Calculations with r2SCAN, carried out in the unnamed code, provided the elastic constant C12, lattice parameter c and minimum optical phonon frequency of the 9 crystals of space group R-3 that contain oxygen given in the table.

```
crystal    C12 (GPa)   c (Å)  min. optical phonon at Γ (cm⁻¹)
ZnSnO3           156  14.060                              118
MgSiO3           152  13.561                              289
MgTiO3           146  13.879                              227
MgGeO3           145  13.748                              204
Ba2SrRuO6        133  14.528                               40
MgSnO3           129  14.103                              160
Ba2LaSbO6        127  14.852                               35
NaNbO3           104  15.543                              166
AlCuC2O6          86  15.029                               99
```

The minimum optical phonon frequency is highest for MgSiO3 (289 cm⁻¹) and lowest for Ba2LaSbO6 (35 cm⁻¹). The lattice parameters c and minimum optical phonon frequencies in the table are broadly anticorrelated: crystals with a larger lattice parameter c mostly show a lower minimum optical phonon frequency. This trend is not followed by NaNbO3 and Ba2SrRuO6. For NaNbO3, the lattice parameter c is 15.543 Å and the minimum optical phonon frequency is 166 cm⁻¹, while for Ba2SrRuO6 they are 14.528 Å and 40 cm⁻¹. Thus the lattice parameter c of NaNbO3 is larger, but its minimum optical phonon frequency is higher. From calculations of this kind it is not apparent whether all of these crystals can be made. Some of them exist only on paper.